# Table of band gap and formation energy for crystals of space group P2

The table below lists band gap and formation energy for 10 crystals of space group P2, all calculated with PBEsol in the unnamed code.

| crystal | band gap (eV) | formation energy (eV/atom) |
|---|---|---|
| CoCu2Ag | 0.0 | 0.259 |
| Cu2AgPt | 0.0 | 0.002 |
| HfMn3Fe3Ge6 | 0.0 | −0.341 |
| ZrTaWMoSi8 | 0.0 | −0.490 |
| HfMn3Fe3Si6 | 0.0 | −0.585 |
| Zn2SeS | 1.1 | −0.587 |
| MgTiTa2O8 | 2.8 | −2.969 |
| Zr2HfSi3O12 | 4.8 | −3.020 |
| MgZrTa2O8 | 3.9 | −3.065 |
| MgHfTa2O8 | 4.0 | −3.081 |

With each step down the group, the band gap increases: MgTiTa2O8 2.8 eV, MgZrTa2O8 3.9 eV, MgHfTa2O8 4.0 eV. A higher formation energy goes, on the whole, with a smaller band gap. Zr2HfSi3O12 runs against this tendency: its formation energy of −3.020 eV/atom is higher than that of MgZrTa2O8 (−3.065 eV/atom), yet its band gap, 4.8 eV, is larger than the 3.9 eV of MgZrTa2O8.